## A table of volume per atom, formation energy and density for crystals that contain tellurium

Calculations with PBEsol, carried out in VASP, give the volume per atom, formation energy and density of the 9 crystals that contain tellurium listed below. Unlike the other columns, the mean atomic mass is not calculated but follows directly from the formula.

```
crystal          structure  volume per atom (Å³)  formation energy (eV/atom)  density (g/cm³)  mean atomic mass (u)
PdTe           zinc blende                  26.3                       −0.11              7.4                 117.0
Sb4Te3S3              C2/m                  27.8                       −0.17              5.8                  96.6
In2GeTe2S2           I-4m2                  24.8                       −0.19              5.9                  88.8
ZnCdTe2               R-3m                  24.8                       −0.20              7.2                 108.2
KIn3P2Te2            P-4m2                  33.0                       −0.34              4.4                  87.6
Al2CdTe2Se2           Ama2                  28.7                       −0.53              4.8                  82.8
Zr2Sn2Te3SeS4           Cm                  27.4                       −0.76              5.1                  84.2
Sr2TiMnTe6           P-3m1                  28.7                       −0.78              6.0                 104.4
Ba2MgTe3               P-6                  49.9                       −1.08              3.8                 113.6
```

- In most cases, a crystal with a larger volume per atom has a lower density.
- Compared with Zr2Sn2Te3SeS4, Sr2TiMnTe6 has the larger volume per atom (28.7 Å³ against 27.4 Å³). Even so, its density is higher: 6.0 g/cm³ against 5.1 g/cm³.
- Despite taking up more room per atom, Sr2TiMnTe6 is denser than Zr2Sn2Te3SeS4. This follows entirely from the heavier atoms of Sr2TiMnTe6: their mean mass is 104.4 u, whereas that of Zr2Sn2Te3SeS4 is 84.2 u.